The table covers 6 crystals of space group I4_1md. Each row gives extinction coefficient at 589 nm, formation energy and reflectance at 589 nm as calculated with PBEsol, using VASP 6.6.1.

```
crystal  extinction coefficient at 589 nm  formation energy (eV/atom)  reflectance at 589 nm (%)
Sb2Te3                              3.766                       0.110                      59.53
Bi2Te3                              2.683                       0.042                      52.63
In2Te3                              0.477                      -0.225                      32.03
Al2Te3                              0.074                      -0.358                      28.61
Ga2TeS2                             0.040                      -0.566                      29.02
Al2TeS2                             0.000                      -0.857                      23.73
```

Here the extinction coefficient at 589 nm follows the formation energy without exception: both put the crystals in the same order. Of all the crystals here, Sb2Te3 comes out with the highest formation energy (0.110 eV/atom), while Al2TeS2 has the lowest (-0.857 eV/atom).